For 13 films that contain aluminium, the minimum direct gap and electron affinity given below were calculated with HSE06+D3(BJ), using VASP. The crystal structures were relaxed beforehand with PBEsol, a different method from the one used for these values.

| crystal | crystal structure | film | minimum direct gap (eV) | electron affinity (eV) |
|---|---|---|---|---|
| AlH3(010) | Pnnm | 11.0 Å | 4.06 | 3.0 |
| AlN(10-10) | wurtzite | 5.4 Å | 3.84 | 2.8 |
| AlTlAsP(11-20) | P3m1 | 4.1 Å | 2.61 | 3.6 |
| Ga3AlAs4(11-20) | P3m1 | 8.0 Å | 2.33 | 3.6 |
| AlB3As2P2(010) | Cm | 3.4 Å | 2.07 | 3.8 |
| Al4C3(11-20) | R-3m | 8.3 Å | 1.91 | 3.5 |
| AlSb(110) | zinc blende | 8.7 Å | 1.87 | 4.0 |
| Al2PN(11-20) | R3m | 8.6 Å | 1.80 | 4.0 |
| Na3AlP2(001) | Ibam | 6.7 Å | 1.68 | 2.8 |
| Al5Sb2P3(100) | I-4m2 | 8.1 Å | 1.62 | 4.1 |
| AlB2Sb2As(11-20) | P3m1 | 7.6 Å | 1.33 | 4.2 |
| Al5As4P(100) | Imm2 | 6.0 Å | 1.13 | 5.0 |
| AlGa2InSb4(11-20) | P3m1 | 6.6 Å | 1.04 | 4.3 |

Of the crystals listed, AlH3(010) has the largest minimum direct gap (4.06 eV) and AlGa2InSb4(11-20) the smallest (1.04 eV). The electron affinity tends to fall as the minimum direct gap rises across the table. Contrary to this tendency, the electron affinity of AlTlAsP(11-20) (3.6 eV) is larger than that of Na3AlP2(001) (2.8 eV), even though the minimum direct gap of AlTlAsP(11-20) (2.61 eV) is larger than that of Na3AlP2(001) (1.68 eV).